For 11 crystals of three elements, the table reports the density, volume per atom and formation energy as calculated with LDA in SIESTA.

| crystal | structure | density (g/cm³) | volume per atom (Å³) | formation energy (eV/atom) |
|---|---|---|---|---|
| LiAlTe2 | I-42d | 4.184 | 28.7 | -0.69 |
| CaMg2Bi2 | P-3m1 | 5.878 | 28.6 | -0.62 |
| Sn2SeS3 | Pmn2_1 | 5.072 | 22.5 | -0.51 |
| ZnHgS2 | P-6m2 | 6.349 | 21.6 | -0.42 |
| TaPt3Se8 | P2/m | 9.314 | 20.8 | -0.39 |
| ScSbS3 | C2/m | 4.322 | 20.2 | -1.17 |
| AgBiO2 | C2/m | 8.282 | 17.5 | -0.89 |
| TaBrN | P3m1 | 9.273 | 16.4 | -0.94 |
| LiSn2B4 | Amm2 | 4.450 | 15.3 | 0.57 |
| Ti3Al4Ni2 | C222 | 4.784 | 14.2 | -0.21 |
| CaSbO3 | cubic perovskite | 4.947 | 14.1 | -2.07 |

The volume per atom ranges from 14.1 Å³ for CaSbO3 to 28.7 Å³ for LiAlTe2. The table reveals no clear link between the volume per atom and the formation energy. Ti3Al4Ni2 and CaSbO3 have nearly the same volume per atom (14.2 Å³ and 14.1 Å³) but clearly different formation energies (-0.21 eV/atom and -2.07 eV/atom).

LDA tends to give slightly smaller volumes than measurement, and correspondingly slightly higher densities.